Listed below are the volume per atom, maximum atomic spin moment and degree of spin polarisation near the Fermi level of 10 crystals of two elements. All values were obtained from calculations with AM05 in VASP 6.6.1.

| crystal | volume per atom (Å³) | max. spin moment of an atom (μB) | degree of spin polarisation (%) |
|---|---|---|---|
| GaNi3 (Cu3Au type) | 10.95 | 0.26 | 38.8 |
| YNi5 (P6/mmm) | 13.00 | 0.33 | 19.1 |
| NiCu (P2/m) | 10.77 | 0.41 | 46.6 |
| NiAu (R-3m) | 13.88 | 0.43 | 67.0 |
| FeGe (P6/mmm) | 13.71 | 1.33 | 58.8 |
| YCo5 (P6/mmm) | 13.07 | 1.45 | 76.2 |
| GaFe3 (Fm-3m) | 11.33 | 2.38 | 44.0 |
| FeTe (rock salt) | 18.78 | 2.39 | 74.6 |
| Fe3Si (Fm-3m) | 10.54 | 2.46 | 2.9 |
| FeNi3 (Cu3Au type) | 10.56 | 2.82 | 58.7 |

The values of the volume per atom and of the maximum atomic spin moment show no evident relation to each other in this table. In this set, the maximum atomic spin moment is largest for FeNi3 and smallest for GaNi3, with values of 2.82 μB and 0.26 μB.